The density, maximum zone-centre phonon frequency without LO shift and formation energy of the 6 crystals that contain zirconium in the following table are calculated values, obtained with MACE-MPA-0 as implemented in MACE. Unlike the other columns, the mean atomic mass is derived from the formula rather than calculated.

| crystal | structure | density (g/cm³) | max. phonon at Γ, no LO shift (cm⁻¹) | mean atomic mass (u) | formation energy (eV/atom) |
|---|---|---|---|---|---|
| ZrSnS4 | P-4m2 | 4.211 | 299 | 56.36 | -0.73 |
| Zr2Si3Sn2C3 | R3m | 5.225 | 720 | 54.02 | 0.39 |
| Zr2HfPb3Se9 | P3m1 | 6.190 | 228 | 112.89 | -0.86 |
| Ca2ZrSnO6 | P4/mmm | 4.598 | 790 | 38.61 | -2.72 |
| ZrHfCN | Pmn2_1 | 9.951 | 647 | 73.93 | -1.32 |
| ZrTa3Si4 | Cmc2_1 | 9.856 | 441 | 93.30 | -0.55 |

The mean atomic mass and the maximum zone-centre phonon frequency without LO shift tend to move in opposite directions: where the mean atomic mass is higher, the maximum zone-centre phonon frequency without LO shift is mostly lower. ZrHfCN and ZrSnS4 go against this: ZrHfCN has the higher mean atomic mass of the two (73.93 u against 56.36 u), yet its maximum zone-centre phonon frequency without LO shift is higher (647 cm⁻¹ against 299 cm⁻¹). The maximum zone-centre phonon frequency without LO shift ranges from 228 cm⁻¹ for Zr2HfPb3Se9 up to 790 cm⁻¹ for Ca2ZrSnO6.

The calculations do not establish that each of these crystals can be made, and some of them have so far existed only on paper.